# Calculated Young's modulus and volume per atom across crystals that contain tin

Using SevenNet 0.13.0 with SevenNet-l3i5, we calculated the Young's modulus and volume per atom of 8 crystals that contain tin, and the results are collected in the table.

| crystal | structure | Young's modulus (GPa) | volume per atom (Å³) |
|---|---|---|---|
| CdSn4Se5 | I4/m | 54.34 | 26.9 |
| Sn3PbSeS3 | Imma | 58.96 | 26.2 |
| Sn2SN2 | Immm | 125.25 | 17.5 |
| Sr2Li2AlSn | P6_3mc | 34.15 | 28.3 |
| Si3SnC4 | Amm2 | 282.91 | 11.8 |
| BaZr2SnO6 | Pmm2 | 134.04 | 15.4 |
| NbSi5SnC5 | Pm | 137.90 | 13.4 |
| Ca9GeSn2O3 | P-3m1 | 83.77 | 22.3 |

Without a single exception, the ranking by volume per atom is the ranking by Young's modulus turned around. Si3SnC4 has the highest Young's modulus in the table, at 282.91 GPa, and Sr2Li2AlSn the lowest, at 34.15 GPa.

These calculations leave open whether each crystal can be made. Some are known only on paper.